The following table reports calculated values of the minimum direct gaps for 9 crystals of two elements, obtained at the evGW0@PBEsol level in VASP. All crystals were first relaxed at the HSE06+D3 level, and these structures were then used throughout. Mean atomic masses are included for reference and follow from the formulas rather than from any calculation.

| crystal | minimum direct gap (eV) | mean atomic mass (u) |
|---|---|---|
| CO2 (Pa-3) | 11.2 | 15 |
| MgCl2 (R-3m) | 8.4 | 32 |
| SbS2 (C2/m) | 1.3 | 62 |
| CO2 (rutile) | 11.5 | 15 |
| N2O (Pnma) | 11.4 | 15 |
| HgF (I4/mmm) | 4.2 | 110 |
| InSe (P6_3/mmc) | 1.3 | 97 |
| HfS2 (CdI2 type) | 3.1 | 81 |
| InBr3 (C2/m) | 4.7 | 89 |

Taken together, the entries show the mean atomic mass falling as the minimum direct gap grows in most cases, so that a larger minimum direct gap mostly goes with a lower mean atomic mass. One departure from the trend concerns HgF and SbS2. Although the minimum direct gap of HgF is larger, at 4.2 eV compared with 1.3 eV, its mean atomic mass is higher, 110 u against 62 u. The 3 crystals that contain oxygen have a mean minimum direct gap of 11.4 eV, compared with 3.8 eV for the remainder.